# Maximum zone-centre phonon frequency without LO shift and density across crystals of space group Cm that contain germanium

We calculate the maximum zone-centre phonon frequency without LO shift and density of 6 crystals of space group Cm that contain germanium with PET-OMAD-S, using UPET 0.3.1, and collect the results below. The formula alone sets the mean atomic mass, so this column is not a calculated result.

| crystal | max. phonon at Γ, no LO shift (cm⁻¹) | density (g/cm³) | mean atomic mass (u) |
|---|---|---|---|
| Ge11C | 576.6 | 5.4 | 68 |
| HfGeSn2P4 | 403.9 | 5.0 | 77 |
| Ti3Mo3Ge5 | 332.1 | 6.9 | 72 |
| Pt3W2Ge | 246.9 | 19.0 | 171 |
| Ge5Pb3 | 244.5 | 7.3 | 123 |
| ScGe2Sb3Te4Se4 | 242.8 | 5.9 | 99 |

Ge11C tops the table in maximum zone-centre phonon frequency without LO shift with 576.6 cm⁻¹. ScGe2Sb3Te4Se4 sits at the bottom with 242.8 cm⁻¹. A higher maximum zone-centre phonon frequency without LO shift usually goes with a lower mean atomic mass in this set. Pt3W2Ge and ScGe2Sb3Te4Se4 go the other way. Pt3W2Ge has the higher maximum zone-centre phonon frequency without LO shift, 246.9 cm⁻¹ against 242.8 cm⁻¹, and still its mean atomic mass is higher, 171 u against 99 u. Pt3W2Ge and ScGe2Sb3Te4Se4 have nearly the same maximum zone-centre phonon frequency without LO shift, 246.9 cm⁻¹ and 242.8 cm⁻¹, but clearly different mean atomic masses, 171 u and 99 u.